Crystals of space group P-6m2 that contain carbon, Young's modulus, elastic constant C13 and elastic constant C12

Here are Young's modulus, elastic constant C13 and elastic constant C12 for 10 crystals of space group P-6m2 that contain carbon. All values come from PET-OMAD-S calculations run in UPET.

```
crystal	Young's modulus (GPa)	C13 (GPa)	C12 (GPa)
ZrAlWC	248.1	112	88.90
Sc2Cd2P2C	106.5	45	80.74
Ge2PbC	95.1	31	44.33
HfRuWC	267.3	170	144.67
Ti4AlInC2	225.5	62	72.91
TaVC2	383.3	214	170.18
Ta6AlGeC4	285.1	179	122.93
Ta6AlSnC4	239.5	170	115.73
Ta6AlSiC4	298.6	184	126.98
HfNbC2	186.4	118	121.59
```

There is a general tendency for a higher elastic constant C13 to come with a higher elastic constant C12. Ta6AlGeC4 and HfRuWC don't fit this. The elastic constant C13 of Ta6AlGeC4 is higher (179 GPa vs. 170 GPa), but its elastic constant C12 of 122.93 GPa is lower than the 144.67 GPa of HfRuWC. TaVC2 comes out with the highest elastic constant C12, 170.18 GPa. The lowest elastic constant C12 belongs to Ge2PbC, at 44.33 GPa. Among the crystals, 4 contain tantalum. Their mean elastic constant C12 is 133.96 GPa, against 92.19 GPa for the remaining ones.